Ionisation energy and minimum direct gap in films with (110) faces

This table covers 7 films with (110) faces. Its columns hold the ionisation energy and minimum direct gap, which we obtain from PBEsol calculations in CP2K. All structures here are relaxed beforehand with HSE06.

```
crystal,crystal structure,film,ionisation energy (eV),minimum direct gap (eV)
SrGeF6(110),Fm-3m,14.9 Å,7.78,4.73
LaNbO4(110),C2/c,4.9 Å,6.86,4.29
LaTaO4(110),Cmc2_1,7.6 Å,5.70,3.77
Ca2Ge3O8(110),C2/m,10.3 Å,6.69,3.08
Mg2V2O7(110),C2/m,15.1 Å,7.55,2.85
La2SeNF(110),C2/m,11.4 Å,4.52,2.04
Ba2Sn3O8(110),C2/m,17.1 Å,4.89,2.04
```

Crystals with a higher ionisation energy mostly have a larger minimum direct gap as well. Compare Mg2V2O7(110) and LaTaO4(110). The ionisation energy of Mg2V2O7(110) is higher, 7.55 eV against 5.70 eV, but its minimum direct gap is smaller: 2.85 eV against 3.77 eV.